### Computed elastic constant C44 and Debye temperature of crystals that contain cadmium

Tabulated are calculated elastic constant C44 and Debye temperature (PET-OMat-S, UPET 0.3.1) for 19 crystals that contain cadmium.

```json
[
  {"crystal": "CdZnS2", "structure": "R3m", "C44 (GPa)": 21.0, "elastic Debye temperature (K)": 274},
  {"crystal": "Zn3CdHgS5", "structure": "R3m", "C44 (GPa)": 22.0, "elastic Debye temperature (K)": 264},
  {"crystal": "Mg3Cd3SeS5", "structure": "P3m1", "C44 (GPa)": 15.6, "elastic Debye temperature (K)": 255},
  {"crystal": "RbCdBr3", "structure": "cubic perovskite", "C44 (GPa)": 8.0, "elastic Debye temperature (K)": 160},
  {"crystal": "MnCdTe2", "structure": "P-3m1", "C44 (GPa)": 6.7, "elastic Debye temperature (K)": 141},
  {"crystal": "CdPb2Cl6", "structure": "P-31m", "C44 (GPa)": 14.9, "elastic Debye temperature (K)": 166},
  {"crystal": "BeCd2Te3", "structure": "P3m1", "C44 (GPa)": 14.9, "elastic Debye temperature (K)": 181},
  {"crystal": "Mg3Cd2TeS4", "structure": "R3m", "C44 (GPa)": 16.5, "elastic Debye temperature (K)": 250},
  {"crystal": "CdSn3S4", "structure": "Pm-3m", "C44 (GPa)": 16.8, "elastic Debye temperature (K)": 263},
  {"crystal": "BeCd2SeS2", "structure": "P3m1", "C44 (GPa)": 19.5, "elastic Debye temperature (K)": 258},
  {"crystal": "ZnCdSeS", "structure": "P3m1", "C44 (GPa)": 18.9, "elastic Debye temperature (K)": 237},
  {"crystal": "Cr2CdSe4", "structure": "spinel", "C44 (GPa)": 30.0, "elastic Debye temperature (K)": 245},
  {"crystal": "Mg4CdO5", "structure": "I-4m2", "C44 (GPa)": 59.2, "elastic Debye temperature (K)": 478},
  {"crystal": "LaCdIr", "structure": "P-62m", "C44 (GPa)": 39.5, "elastic Debye temperature (K)": 195},
  {"crystal": "CaCdSn2", "structure": "P4/mmm", "C44 (GPa)": 14.9, "elastic Debye temperature (K)": 199},
  {"crystal": "BeCd4Te4Se", "structure": "R3m", "C44 (GPa)": 13.7, "elastic Debye temperature (K)": 175},
  {"crystal": "La4CdS6O", "structure": "P6_3mc", "C44 (GPa)": 24.6, "elastic Debye temperature (K)": 269},
  {"crystal": "KNbCdWO6", "structure": "F-43m", "C44 (GPa)": 51.9, "elastic Debye temperature (K)": 452},
  {"crystal": "CdSnSb2", "structure": "I-42d", "C44 (GPa)": 18.6, "elastic Debye temperature (K)": 152}
]
```

A higher elastic constant C44 tends to go with a higher Debye temperature. The trend does not hold for LaCdIr and CdSn3S4: with a higher elastic constant C44 (39.5 GPa against 16.8 GPa), LaCdIr has a lower Debye temperature (195 K against 263 K). CdSnSb2 and CaCdSn2 also deviate, since CdSnSb2 has the higher elastic constant C44 (18.6 GPa vs. 14.9 GPa) but the lower Debye temperature (152 K vs. 199 K).